# Minimum direct gap and effective electron mass of crystals of three elements

The minimum direct gap and effective electron mass shown for these 17 crystals of three elements come from PBEsol calculations run in SIESTA 5.4.2.

```
crystal                    minimum direct gap (eV)  electron mass (mₑ)
CsPbI3 (cubic perovskite)                     1.19                0.15
LaGaO3 (R-3c)                                 3.74                0.54
KNbO3 (R3m)                                   2.78                0.56
GaAl3N4 (Pm)                                  3.63                0.29
Pb2SeS (P-3m1)                                1.13                0.23
SiC2N4 (I-42d)                                2.70                0.50
Al5As2P3 (R3m)                                2.15                0.32
GeSn5N8 (R-3m)                                0.31                0.09
Zn5CdS6 (R3m)                                 1.74                0.17
Mg5Te4S (R3m)                                 1.86                0.23
Cd7Se2S5 (R3m)                                0.72                0.10
GaB2N3 (Imm2)                                 3.09                0.41
K2SnF6 (Fm-3m)                                5.10                0.71
Zn3CdS4 (P3m1)                                1.57                0.17
Ga3InP4 (P3m1)                                0.83                0.16
Mg2Sn3O5 (Imm2)                               1.79                0.60
NaNbN2 (R-3m)                                 1.26                0.59
```

A larger effective electron mass mostly goes with a larger minimum direct gap. One exception is Mg2Sn3O5. It has a larger effective electron mass than GaAl3N4, 0.60 mₑ against 0.29 mₑ, but a smaller minimum direct gap, 1.79 eV against 3.63 eV.